# Crystals of space group Pmm2 and their densities of states near the Fermi level

For 18 crystals of space group Pmm2, we calculated the densities of states near the Fermi level with PBE+D3(BJ) as implemented in Quantum ESPRESSO 7.5. The column for mean atomic mass is derived from the formula, not from the calculations.

```
crystal    mean atomic mass (u)  DOS within 0.2 eV of the Fermi level (states/eV per atom)
B4SbN3                    25.88                                                       0.29
InAgSeO                   79.42                                                       0.23
AlB3PN3                   16.55                                                       0.22
B3SbN4                    26.28                                                       0.22
InB3AsN3                  33.02                                                       0.20
MgSnI2O2                  71.47                                                       0.19
Ga2B2AsN3                 34.75                                                       0.17
GaB3AsN3                  27.39                                                       0.17
GeSn2Pb                  129.31                                                       0.15
Al2GaPN4                  26.34                                                       0.15
GaB3SbN3                  33.24                                                       0.13
AlAgSeO                   57.46                                                       0.13
Ga2B2SbN3                 40.61                                                       0.13
AlGaP2N4                  26.84                                                       0.13
Al2B2SbN3                 29.92                                                       0.12
AlB3AsN3                  22.04                                                       0.10
AlB3As4                   44.89                                                       0.06
B4AsN3                    20.02                                                       0.05
```

We find no clear link between the mean atomic mass and the density of states near the Fermi level in this set.